# Crystals of space group R-3m: band gaps

For 13 crystals of space group R-3m I calculated the band gaps with G0W0@PBE, using VASP. The results are in the table below. Structure relaxation was done earlier with PBE, and I kept those structures here. The mean atomic mass needs no calculation and follows directly from each formula.

| crystal | mean atomic mass (u) | band gap (eV) |
|---|---|---|
| Li7Au2N3 | 40.4 | 0.469 |
| InBN2 | 38.4 | 0.626 |
| CsBiO2 | 93.5 | 1.310 |
| Rb2Sn2O3 | 65.2 | 1.958 |
| K2Sn2O3 | 51.9 | 2.003 |
| RbKSn2O3 | 58.6 | 2.041 |
| MgS2 | 29.5 | 2.298 |
| Na2Sn2O3 | 47.3 | 2.310 |
| ScGaN2 | 35.7 | 2.590 |
| ZnSiN2 | 30.4 | 3.201 |
| Na2BrCl | 40.3 | 6.862 |
| BaMgC2O6 | 28.2 | 6.991 |
| NaScF4 | 24.0 | 10.584 |

On the whole, band gap falls as mean atomic mass rises in this table, with some exceptions. One case against the trend: for RbKSn2O3 the mean atomic mass is 58.6 u and the band gap is 2.041 eV, for InBN2 the mean atomic mass is 38.4 u and the band gap is 0.626 eV. The higher mean atomic mass here comes with the larger band gap.